# Computed c-axis lattice thermal conductivity at 300 K, maximum zone-centre phonon frequency without LO shift and mean nearest-neighbour distance of selected crystals that contain tin

In the table, calculated values of the c-axis lattice thermal conductivity at 300 K, maximum zone-centre phonon frequency without LO shift and mean nearest-neighbour distance are given for 6 crystals that contain tin. The calculations were performed with the unnamed code at the r2SCAN level.

| crystal | structure | c-axis lattice thermal conductivity at 300 K (W/(m K)) | max. phonon at Γ, no LO shift (cm⁻¹) | mean nearest-neighbour distance (Å) |
|---|---|---|---|---|
| ZnSnSb2 | P-4m2 | 14 | 198 | 2.6911 |
| Cu2ZnSnSe4 | I-4 | 7 | 225 | 2.4400 |
| Cu2ZnSnS4 | P-42m | 9 | 328 | 2.3204 |
| Cu2ZnSnS4 | I-4 | 10 | 344 | 2.3223 |
| Ba2TiSnO6 | P4mm | 7 | 734 | 2.1381 |
| Ba3TiSn2O9 | P-3m1 | 7 | 749 | 2.1903 |

The highest maximum zone-centre phonon frequency without LO shift in the table is found for Ba3TiSn2O9 (749 cm⁻¹), and the lowest for ZnSnSb2 (198 cm⁻¹). A tendency is observed for the maximum zone-centre phonon frequency without LO shift to be lower where the mean nearest-neighbour distance is larger. Not every pair fits. For Cu2ZnSnS4 (I-4) the mean nearest-neighbour distance is 2.3223 Å and the maximum zone-centre phonon frequency without LO shift is 344 cm⁻¹. For Cu2ZnSnS4 (P-42m) they are 2.3204 Å and 328 cm⁻¹. The maximum zone-centre phonon frequency without LO shift of Cu2ZnSnS4 (I-4) is higher, although its mean nearest-neighbour distance is larger. The 3 crystals that contain copper have a mean maximum zone-centre phonon frequency without LO shift of 299 cm⁻¹, while the mean for the others is 560 cm⁻¹. Whether all of these crystals can be made is not shown by calculations of this kind, and some of them exist only on paper.